The table contains 10 oxygen interstitials. For each crystal it shows the maximum shift of a host atom and gap between filled and empty levels, calculated with PBE in VASP.

<table>
<tr><th>crystal</th><th>crystal structure</th><th>defect</th><th>max. shift of a host atom (Å)</th><th>gap between filled and empty levels (eV)</th></tr>
<tr><td>CeO2</td><td>fluorite</td><td>O interstitial, cell of 25 atoms</td><td>0.184</td><td>1.65</td></tr>
<tr><td>TeO2</td><td>P4_12_12</td><td>O interstitial, cell of 25 atoms</td><td>0.329</td><td>1.99</td></tr>
<tr><td>Si7Ge</td><td>P-4m2</td><td>O interstitial, −3% biaxial strain in the (001) plane, cell of 33 atoms</td><td>0.457</td><td>0.42</td></tr>
<tr><td>Si5Ge6Sn</td><td>Pm</td><td>O interstitial, cell of 25 atoms</td><td>0.461</td><td>0.03</td></tr>
<tr><td>Si5GeN8</td><td>I-4</td><td>O interstitial, cell of 29 atoms</td><td>0.523</td><td>3.13</td></tr>
<tr><td>GeO2</td><td>P4_2/mnm</td><td>O interstitial, −2% biaxial strain in the (001) plane, cell of 25 atoms</td><td>0.605</td><td>1.50</td></tr>
<tr><td>ZrHfGe2O8</td><td>I-4</td><td>O interstitial, cell of 25 atoms</td><td>0.607</td><td>3.93</td></tr>
<tr><td>Al3InN4</td><td>P-43m</td><td>O interstitial, cell of 33 atoms</td><td>0.671</td><td>1.82</td></tr>
<tr><td>LaScTa2O8</td><td>Cm</td><td>O interstitial, cell of 25 atoms</td><td>0.755</td><td>3.22</td></tr>
<tr><td>MgMn3F8</td><td>Immm</td><td>O interstitial, cell of 25 atoms</td><td>1.471</td><td>0.08</td></tr>
</table>

The maximum shift of a host atom does not follow the gap between filled and empty levels in any clear way for these crystals. For the 5 crystals that contain oxygen, the mean gap between filled and empty levels is 2.46 eV, compared with 1.10 eV for the others. The largest gap between filled and empty levels in the table belongs to the O interstitial in ZrHfGe2O8 (3.93 eV), and the smallest to the O interstitial in Si5Ge6Sn (0.03 eV).